**A table of band gap and elastic constant C12 for crystals that contain tellurium**

For 7 crystals that contain tellurium, we calculated the band gap and elastic constant C12 using PBEsol as implemented in the unnamed code, and the results are collected here.

| crystal | structure | band gap (eV) | C12 (GPa) |
|---|---|---|---|
| AlNi2AgTe4 | I-42m | 0.0 | 58.79 |
| Cu4GeTe5 | R-3m | 0.0 | 56.22 |
| ScCuTe2 | I-42d | 1.0 | 47.66 |
| Zn3TeS2 | P3m1 | 0.2 | 43.01 |
| Zn2TeS | P3m1 | 0.2 | 42.70 |
| Ga2GeTe | I-42d | 0.2 | 38.28 |
| CdSn4Te5 | I4 | 0.0 | 32.60 |

AlNi2AgTe4 shows the highest elastic constant C12 in the table, at 58.79 GPa, while CdSn4Te5 shows the lowest, at 32.60 GPa. No clear trend links the band gap to the elastic constant C12 within this table.